For 15 crystals that contain zinc, the density, volume per atom and formation energy were calculated with r2SCAN, using VASP 6.6.1. The values are collected below. The mean atomic mass is read off the formula, so it does not depend on the calculations.

| crystal | structure | density (g/cm³) | mean atomic mass (u) | volume per atom (Å³) | formation energy (eV/atom) |
|---|---|---|---|---|---|
| Zn2Pb2SbAsP2 | P1 | 6.3 | 100 | 26.63 | -0.06 |
| Zn2BeHg3S6 | Cm | 5.9 | 78 | 21.73 | -0.54 |
| CsZn4As3 | P4/mmm | 5.5 | 77 | 23.26 | -0.41 |
| ZnCd5W2N8 | P1 | 7.7 | 69 | 14.86 | -0.18 |
| HfZnN2 | R-3m | 10.2 | 68 | 11.08 | -1.15 |
| ZnCu2Ge | Heusler | 8.2 | 66 | 13.38 | 0.13 |
| ZnBeCdHgS4 | Cm | 5.1 | 64 | 21.04 | -0.70 |
| Zn3Cd2SeS4 | Cm | 4.7 | 63 | 22.36 | -0.87 |
| ZnCu2GeSe2S2 | Pmn2_1 | 5.0 | 61 | 20.10 | -0.50 |
| ZnSn3O4 | Cmmm | 7.1 | 61 | 14.22 | -0.89 |
| ZnCuSn2O6 | R3 | 6.8 | 46 | 11.24 | -1.53 |
| ZnGeN2 | Ima2 | 5.1 | 42 | 13.47 | 0.10 |
| MgZn4O5 | P3m1 | 5.1 | 37 | 11.87 | -1.92 |
| MgZn2O3 | I4/mmm | 5.8 | 34 | 9.61 | -2.05 |
| MgZnO2 | C2/m | 5.3 | 30 | 9.51 | -2.30 |

Of the crystals in the table, Zn2Pb2SbAsP2 has the largest volume per atom, 26.63 Å³, and MgZnO2 the smallest, 9.51 Å³. Crystals with a higher mean atomic mass mostly have a larger volume per atom as well, though not in every case. One case against the tendency: HfZnN2 has a mean atomic mass of 68 u and ZnCu2GeSe2S2 one of 61 u, but the volume per atom of HfZnN2 (11.08 Å³) is smaller than that of ZnCu2GeSe2S2 (20.10 Å³).